**Crystals of three elements: density and mean nearest-neighbour distance**

I calculated the density and mean nearest-neighbour distance of 18 crystals of three elements with HSEsol, using VASP 6.6.1, and the values are collected in the table below. Unlike the other columns, the mean atomic mass needs no calculation. The formula determines it.

```
crystal      structure  density (g/cm³)  mean nearest-neighbour distance (Å)  mean atomic mass (u)
AlGaO3             R3c            5.428                               1.8668                 28.94
Zn3CdSe4         P-4m2            5.487                               2.4657                 78.05
Sn2PbS3          P-3m1            6.172                               2.8829                 90.13
Pb2SeS           P-4m2            5.920                               2.8574                131.36
CsNa2Sb        Heusler            3.937                               3.4534                 75.16
CsNa2Bi        Heusler            4.839                               3.5095                 96.97
Sn2PbTe3         P-3m1            7.215                               3.1545                137.90
MgCdTe2         Pmc2_1            4.858                               2.7817                 97.98
GaCuSe2          I-42d            5.662                               2.4013                 72.80
Sn2PbSe3         P-3m1            7.026                               2.9831                113.59
CoSiGe    half-Heusler            6.787                               2.3322                 53.22
ZnBeTe2         Pmc2_1            5.521                               2.4759                 82.40
YGaO3              R3c            6.262                               1.9863                 41.33
MgAuSb    half-Heusler            8.632                               2.7776                114.35
CaMg3Se4            Cm            3.203                               2.5806                 53.61
TiNiGe    half-Heusler            6.939                               2.4059                 59.73
CdSnP2           I-42d            4.909                               2.5119                 73.27
ZnGeAs2          I-42d            5.415                               2.4250                 71.96
```

There is a loose tendency for crystals with a larger mean nearest-neighbour distance to have a higher mean atomic mass too. I'd point out CsNa2Sb and MgAuSb as a counterexample. CsNa2Sb has a mean nearest-neighbour distance of 3.4534 Å and MgAuSb one of 2.7776 Å, while their mean atomic masses are 75.16 u and 114.35 u, so the mean atomic mass of CsNa2Sb is lower. The same happens with CsNa2Bi and Pb2SeS. The mean nearest-neighbour distance is 3.5095 Å for CsNa2Bi and 2.8574 Å for Pb2SeS, so the mean nearest-neighbour distance of CsNa2Bi is larger, and still the mean atomic mass of CsNa2Bi (96.97 u) is lower than that of Pb2SeS (131.36 u). The series Sn2PbS3 2.8829 Å, Sn2PbSe3 2.9831 Å, Sn2PbTe3 3.1545 Å shows the mean nearest-neighbour distance growing steadily as the element moves down the group. Of all the crystals here, CsNa2Bi has the largest mean nearest-neighbour distance, 3.5095 Å, and AlGaO3 the smallest mean nearest-neighbour distance, 1.8668 Å.